### Films that contain niobium, with calculated surface energy, ionisation energy and mean nearest-neighbour distance

Each row of the table is one of 15 films that contain niobium, and the columns give its surface energy, ionisation energy and mean nearest-neighbour distance. The numbers were calculated in the unnamed plane-wave code with r2SCAN.

| crystal | crystal structure | film | surface energy (J/m²) | ionisation energy (eV) | mean nearest-neighbour distance (Å) |
|---|---|---|---|---|---|
| NbGaO4(010) | Cmmm | 10.0 Å | 0.456 | 7.5 | 1.9458 |
| Nb2O5(010) | Pmmn | 19.3 Å | 0.801 | 6.1 | 1.8569 |
| HfNbO4(010) | Pmmn | 7.2 Å | 0.965 | 3.2 | 1.9978 |
| LaNbO4(101) | I4_1/a | 14.6 Å | 1.034 | 5.5 | 1.9538 |
| NaNbO3(11-20) | R3c | 8.2 Å | 1.109 | 7.5 | 1.9412 |
| Li2NbBiO6(11-20) | R-3 | 7.9 Å | 1.166 | 7.4 | 1.9328 |
| GdNbO4(101) | I4_1/a | 14.2 Å | 1.185 | 5.7 | 1.9417 |
| MgNb2S4(100) | Pnnm | 5.7 Å | 1.215 | 4.2 | 2.4336 |
| YNbO4(010) | C2/c | 10.9 Å | 1.296 | 7.4 | 1.9292 |
| Li2TaNbO6(11-20) | R-3 | 7.7 Å | 1.302 | 7.2 | 1.9178 |
| Ba2YNbO6(110) | Fm-3m | 8.9 Å | 1.429 | 5.5 | 2.1528 |
| Nb4As3P(010) | Cm | 3.4 Å | 1.848 | 4.9 | 2.4622 |
| Nb2AsP(010) | Imm2 | 3.4 Å | 1.889 | 5.0 | 2.4410 |
| MgTaNbO6(001) | P-42_1m | 9.2 Å | 2.155 | 7.9 | 1.8763 |
| NbP(110) | I4_1md | 8.2 Å | 2.259 | 4.0 | 2.4762 |

Across the table, a higher ionisation energy tends to go with a smaller mean nearest-neighbour distance. NbGaO4(010) and Nb2O5(010) are an example where the tendency fails: the ionisation energy of NbGaO4(010) is higher (7.5 eV against 6.1 eV), and still its mean nearest-neighbour distance, 1.9458 Å, is larger than the 1.8569 Å found for Nb2O5(010). Of the crystals listed, MgTaNbO6(001) has the highest ionisation energy (7.9 eV) and HfNbO4(010) the lowest (3.2 eV).